**Calculated change in volume per atom and density of states near the Fermi level for point defects in crystals that contain palladium**

This memo covers 11 point defects in crystals that contain palladium. For each one the table gives change in volume per atom and density of states near the Fermi level, as calculated with PBEsol in the unnamed code.

\begin{tabular}{lrrrr}
\hline
crystal & crystal structure & defect & change in volume (\%) & DOS within 0.4 eV of the Fermi level (states/eV per atom) \\
\hline
ThAl8Pd4 & I4/mmm & Fe-doped, cell of 26 atoms & -1.47 & 0.4 \\
CuAg2Pd3Sn2 & Pmm2 & 25\% As & -1.25 & 0.4 \\
FePd3 & Cu3Au type & 25\% Ni & -0.81 & 1.1 \\
Pd & fcc & 3.7\% Re & -0.21 & 1.5 \\
PdTe & NiAs type & Br-doped, cell of 32 atoms & -0.18 & 0.5 \\
Cd3Pd & Cu3Au type & Pt-doped, cell of 32 atoms & -0.02 & 0.3 \\
TaPd3 & I4/mmm & Nb-doped, cell of 36 atoms & 0.03 & 0.4 \\
In7Pd3 & Im-3m & Pt-doped, cell of 40 atoms & 0.05 & 0.2 \\
PdTe2 & CdI2 type & 8.33\% I & 1.19 & 0.5 \\
TiPd3 & P6\_3/mmc & 8.33\% Au & 1.20 & 0.7 \\
Ni7PdSi4Ge4 & Pm & 25\% Pb & 4.93 & 0.3 \\
\hline
\end{tabular}

Knowing the density of states near the Fermi level of a crystal here tells you little about its change in volume per atom.